The table below lists the change in volume per atom and distance to the site's neighbours of 8 point defects in crystals that contain selenium. All values were calculated with r2SCAN+D3(BJ) in VASP.

| crystal | crystal structure | defect | change in volume (%) | mean distance to neighbours (Å) |
|---|---|---|---|---|
| Mo2SeS3 | Imm2 | In-doped, cell of 24 atoms | 3.2 | 2.6140 |
| ZrTiSeS3 | P3m1 | Sb-doped, cell of 24 atoms | 1.1 | 2.5638 |
| WMoSe2S2 | P-6m2 | As-doped, cell of 24 atoms | -0.2 | 2.5326 |
| Bi4Se3 | R-3m | Sb-doped, cell of 28 atoms | -0.5 | 2.9441 |
| Al2TeSe | P3m1 | Sb-doped, cell of 32 atoms | -1.3 | 2.6290 |
| InSe | P-6m2 | P-doped, cell of 32 atoms | -1.3 | 2.5054 |
| PtSe2 | CdI2 type | Ag-doped, cell of 27 atoms | -1.7 | 2.6488 |
| GaIn3TeSe3 | P3m1 | 16.7% Si | -2.0 | 2.4933 |

At the two ends of the range in change in volume per atom are In-doped Mo2SeS3, with 3.2 %, and GaIn3TeSe3 with 16.7% Si, with -2.0 %. No clear trend links the distance to the site's neighbours to the change in volume per atom in this table. If the table is split into the 3 crystals that contain sulfur and the others, the mean change in volume per atom is 1.4 % for the first group and -1.4 % for the second.